### Crystals that contain zinc and their Fermi velocity and maximum atomic spin moment

The table below lists the Fermi velocity and maximum atomic spin moment of 8 crystals that contain zinc, calculated with PBEsol in FLEUR.

\begin{tabular}{lrrr}
\hline
crystal & structure & mean Fermi velocity (×10⁵ m/s) & max. spin moment of an atom (μB) \\
\hline
ZnCrFeHg & P4mm & 2.004 & 2.98 \\
Mn3Zn & I4/mmm & 2.982 & 2.28 \\
LaMnZn2 & P4/mmm & 3.736 & 3.35 \\
ErYZnCd & F-43m & 0.721 & 2.42 \\
Ho2ZnPd & P4/mmm & 0.412 & 3.59 \\
ScVZn2 & P4/mmm & 2.023 & 1.29 \\
ZnCr2Ni & P4/mmm & 2.219 & 1.86 \\
MnZn2 & P4/mmm & 3.748 & 2.73 \\
\hline
\end{tabular}

Sorting the entries by maximum atomic spin moment gives no recognizable pattern in the Fermi velocity. A mean Fermi velocity of 3.489 ×10⁵ m/s holds for the 3 crystals that contain manganese, against 1.476 ×10⁵ m/s for all others. The Fermi velocity ranges from 0.412 ×10⁵ m/s for Ho2ZnPd to 3.748 ×10⁵ m/s for MnZn2.